## Crystals of space group F-43m: Fermi velocity, lattice parameter a, formation energy and density

Below are 9 crystals of space group F-43m with their Fermi velocity, lattice parameter a, formation energy and density. The values come from rVV10 calculations run in VASP.

| crystal | mean Fermi velocity (×10⁵ m/s) | a (Å) | formation energy (eV/atom) | density (g/cm³) |
|---|---|---|---|---|
| Cu2AuSn | 10.053 | 6.501 | 0.086 | 10.7 |
| InCu2Au | 12.509 | 6.425 | 0.024 | 11.0 |
| Cu2AuPt | 7.345 | 6.248 | 0.023 | 14.1 |
| TiCu2Au | 3.085 | 6.211 | -0.138 | 10.3 |
| MnCoNiPb | 3.121 | 6.204 | 0.267 | 10.6 |
| MnCoNiSn | 3.137 | 6.069 | -0.059 | 8.7 |
| CoCu2Au | 1.642 | 6.037 | 0.220 | 11.6 |
| MnCoNiGe | 2.805 | 5.819 | -0.122 | 8.3 |
| MnCoNiSi | 2.802 | 5.686 | -0.297 | 7.2 |

MnCoNiPb has the highest formation energy in the table, 0.267 eV/atom. The lowest formation energy belongs to MnCoNiSi, at -0.297 eV/atom. There is a broad trend in the table. A higher density tends to go with a higher formation energy, though not in every case.

Cu2AuPt and MnCoNiPb go against this. Although Cu2AuPt has the higher density of the two (14.1 g/cm³ and 10.6 g/cm³), its formation energy of 0.023 eV/atom is lower than the 0.267 eV/atom of MnCoNiPb. In the series MnCoNiSi -0.297 eV/atom, MnCoNiGe -0.122 eV/atom, MnCoNiSn -0.059 eV/atom, MnCoNiPb 0.267 eV/atom, only one element changes, moving down its group, and the formation energy increases every time.